**Crystals of space group R-3 that contain oxygen: band gaps**

The table below lists the band gaps of 9 crystals of space group R-3 that contain oxygen, calculated with PBE in Quantum ESPRESSO. The structures themselves were relaxed with PBEsol, not with the method used for the values. The mean atomic mass is not a calculated result. It follows directly from the formula.

```
crystal    mean atomic mass (u)  band gap (eV)
La2MgBiO6                    61           0.00
AlFeBi2O6                    60           0.81
IClO                         59           1.10
Li2NbBiO6                    41           1.48
Li8PbO6                      24           2.58
Li8SnO6                      18           4.11
NaNbO3                       33           4.16
Al2O3                        20           5.96
MgSiO3                       20           6.16
```

The largest band gap in the table belongs to MgSiO3 (6.16 eV), the smallest to La2MgBiO6 (0.00 eV). Crystals with a larger band gap mostly have a lower mean atomic mass. Li8SnO6 and Al2O3 break the rule: Al2O3 has a larger band gap (5.96 eV against 4.11 eV) and still a higher mean atomic mass (20 u against 18 u). The 3 crystals that contain bismuth have a mean band gap of 0.76 eV, the others one of 4.01 eV.